Calculated ionisation energy, electron affinity and band gap are tabulated for 6 films that contain selenium. Calculations were done with PBEsol in PySCF 2.15.1. The crystal structures had been relaxed with a different method, r2SCAN, before these calculations.

```
crystal,crystal structure,film,ionisation energy (eV),electron affinity (eV),band gap (eV)
InAgSe2(11-20),R-3m,3.9 Å,5.9,3.538,2.40
Cd3Se2S(010),Cmc2_1,3.7 Å,5.7,3.807,1.90
Cd2SeS(10-10),P6_3mc,11.0 Å,5.6,4.717,0.89
In2AgAsSe2(100),I-4m2,4.3 Å,4.6,4.363,0.28
SnPb4Se3S2(11-20),R-3m,8.5 Å,4.4,3.531,0.88
SnSe(001),rock salt,9.0 Å,4.1,3.881,0.24
```

The highest ionisation energy is found for InAgSe2(11-20) (5.9 eV), the lowest for SnSe(001) (4.1 eV). A tendency is seen: as the ionisation energy rises, the band gap mostly rises with it. The trend is not followed by In2AgAsSe2(100) and SnPb4Se3S2(11-20). The ionisation energy of In2AgAsSe2(100) is higher (4.6 eV, against 4.4 eV for SnPb4Se3S2(11-20)), while the band gap of In2AgAsSe2(100), at 0.28 eV, is smaller than the 0.88 eV of SnPb4Se3S2(11-20).